The table below lists the calculated volume per atom and density of 7 crystals of two elements. All values were obtained with LDA in Quantum ESPRESSO.

| crystal | structure | volume per atom (Å³) | density (g/cm³) |
|---|---|---|---|
| V2O5 | Pmmn | 11.52 | 3.7 |
| NbS | I4_1md | 14.90 | 7.0 |
| AlAg | WC type | 15.71 | 7.1 |
| MoP | P6_3/mmc | 13.93 | 7.6 |
| NbC | WC type | 11.15 | 7.8 |
| NiCu2 | fluorite | 12.53 | 8.2 |
| RuGe | P2_13 | 13.81 | 10.4 |

At the upper end of the volume per atom column stands AlAg with 15.71 Å³. At the lower end stands NbC with 11.15 Å³. For these crystals, knowing the volume per atom says little about the density. For reference, the density equals the mean atomic mass over the volume per atom. If the mass is given in u and the volume in Å³, a factor of 1.6605 converts the result to g/cm³. The volume per atom is almost equal for MoP (13.93 Å³) and RuGe (13.81 Å³), whereas the density is 7.6 g/cm³ for the former and 10.4 g/cm³ for the latter.